A table of elastic constant C33, Young's modulus and elastic constant C44 for crystals of three elements

For 9 crystals of three elements, the following table gives the elastic constant C33, Young's modulus and elastic constant C44 as calculated with PET-MAD-S 1.6 in UPET 0.3.1.

| crystal | C33 (GPa) | Young's modulus (GPa) | C44 (GPa) |
|---|---|---|---|
| AgBiO2 (R-3m) | 210.52 | 48.5 | 6 |
| Lu2ScTl9 (P-3m1) | 76.27 | 31.2 | 9 |
| LiScSe2 (P-6m2) | 154.98 | 33.9 | 21 |
| ZnGeO3 (R-3) | 282.15 | 174.1 | 32 |
| HfCuN2 (P3m1) | 376.57 | 187.4 | 33 |
| Zr2RuC (P6_3/mmc) | 352.75 | 225.2 | 63 |
| Li6MoO6 (R-3) | 161.12 | 130.2 | 69 |
| GaInN2 (P4/mmm) | 323.55 | 308.5 | 163 |
| Cr2CO (P-6m2) | 649.19 | 433.1 | 210 |

Looking down the Young's modulus column, the largest value belongs to Cr2CO (433.1 GPa) and the smallest to Lu2ScTl9 (31.2 GPa). A higher Young's modulus mostly goes with a higher elastic constant C33 here, although the trend is not strict. GaInN2 goes against this: its Young's modulus is higher than that of HfCuN2 (308.5 GPa against 187.4 GPa), yet its elastic constant C33 is lower (323.55 GPa against 376.57 GPa).